The table lists the mean nearest-neighbour distance and transverse speed of sound of 7 crystals of space group I-4m2 that contain arsenic. All values were calculated with MACE-MPA-0+D3(BJ) in MACE 0.3.16.

```
crystal,mean nearest-neighbour distance (Å),transverse speed of sound (km/s)
In5SbAs2P2,2.62,2.0
In3AsP2,2.58,2.3
In5AsP4,2.57,2.3
AlGa4As5,2.45,2.7
Ga3AsP2,2.38,3.0
Al3AsP2,2.38,3.8
Y2AsPO8,1.75,3.6
```

Where the mean nearest-neighbour distance was larger, the transverse speed of sound was mostly lower. An example that did not follow was Al3AsP2 against Y2AsPO8. The mean nearest-neighbour distance was 2.38 Å for Al3AsP2 and 1.75 Å for Y2AsPO8, yet the transverse speed of sound of Al3AsP2 (3.8 km/s) was higher than that of Y2AsPO8 (3.6 km/s). Of the crystals in the table, 3 contain indium. Their mean transverse speed of sound was 2.2 km/s, against 3.3 km/s for the others.